The following table reports the lattice parameter c, maximum atomic spin moment and minimum optical phonon frequency of 11 crystals of space group R-3. All values were computed at the r2SCAN level with the unnamed code.

| crystal | c (Å) | max. spin moment of an atom (μB) | min. optical phonon at Γ (cm⁻¹) |
|---|---|---|---|
| MnNiF6 | 13.1507 | 2.65 | 142.7 |
| MnCoF6 | 13.1563 | 2.67 | 130.2 |
| La2MnCoO6 | 13.1917 | 2.75 | -126.8 |
| MnFeF6 | 13.3233 | 4.11 | -403.1 |
| La2TiInO6 | 13.4900 | 0.67 | 59.0 |
| CrFeO3 | 13.5942 | 3.77 | 180.0 |
| La2InFeO6 | 13.7048 | 4.05 | 19.8 |
| CoSnO3 | 14.0063 | 2.64 | 137.0 |
| MnSnO3 | 14.4495 | 4.35 | 136.2 |
| Ba2SrRuO6 | 14.5284 | 1.22 | 40.2 |
| Cr2S3 | 16.8046 | 2.65 | 160.2 |

In the present data, the minimum optical phonon frequency gives no reliable indication of the maximum atomic spin moment. In the phonon frequencies listed in the table, negative values denote imaginary frequencies. An imaginary frequency indicates that the structure is not stable in this form.